For 11 crystals that contain bromine, we calculated the formation energy and minimum direct gap with PBE+D3(BJ) in Quantum ESPRESSO, and the results are collected in the table below. Unlike the other columns, the mean atomic mass is obtained from the formula rather than from the calculations.

```
crystal	structure	formation energy (eV/atom)	minimum direct gap (eV)	mean atomic mass (u)
SiPBr	Ima2	-0.0902	1.3	46
Zn2BrCl3	P3m1	-1.1424	3.2	53
MgB2Br8	P-3m1	-0.7575	2.2	62
GaCuBr4	C2/m	-0.7335	0.5	75
CuAgBr2	P-4m2	-0.2871	0.7	83
ZnSnBr6	R3	-0.9532	1.9	83
InSeBr	Pnma	-0.6784	1.2	91
Bi2SBr2O	P-4m2	-0.8324	1.6	104
CdIBr	P3m1	-0.9697	2.2	106
BiSeBr	Pnma	-0.6613	1.6	123
Bi2I5Br	Cm	-0.8258	2.2	142
```

Across the table, minimum direct gap and formation energy broadly move in opposite directions. One departure from this trend involves SiPBr and GaCuBr4: although the minimum direct gap of SiPBr is larger (1.3 eV versus 0.5 eV), its formation energy, -0.0902 eV/atom, is higher than that of GaCuBr4, -0.7335 eV/atom. In MgB2Br8 and ZnSnBr6 we find one more exception: MgB2Br8 has the larger minimum direct gap (2.2 eV vs. 1.9 eV), while its formation energy is higher (-0.7575 eV/atom vs. -0.9532 eV/atom). Among the crystals listed, the largest minimum direct gap is found for Zn2BrCl3, at 3.2 eV, while GaCuBr4 has the smallest, at 0.5 eV.